**Calculated maximum zone-centre phonon frequency without LO shift and band gap of crystals of space group Cmcm**

Calculations with PBE in SIESTA 5.4.2 were carried out for 10 crystals of space group Cmcm, and the resulting maximum zone-centre phonon frequency without LO shift and band gap are collected below.

```
crystal   max. phonon at Γ, no LO shift (cm⁻¹)  band gap (eV)
WO3                                      977.8            1.3
K2AgSb                                   186.8            1.2
K2CuAs                                   273.3            1.1
K2CuSb                                   236.1            1.1
K2LiSb                                   457.6            0.8
Na2AuP                                   324.4            0.4
ScRe2SiC                                 947.2            0.0
InCd2O                                   358.4            0.0
InCd2P                                   242.3            0.0
InCd2C                                   477.8            0.0
```

For the crystals listed, the maximum zone-centre phonon frequency without LO shift shows no clear dependence on the band gap. Values of the maximum zone-centre phonon frequency without LO shift range from 186.8 cm⁻¹ for K2AgSb to 977.8 cm⁻¹ for WO3. Among the 4 crystals that contain potassium, the maximum zone-centre phonon frequency without LO shift averages 288.4 cm⁻¹, against 554.6 cm⁻¹ among the others.

It is known that PBE usually gives smaller band gaps than are measured.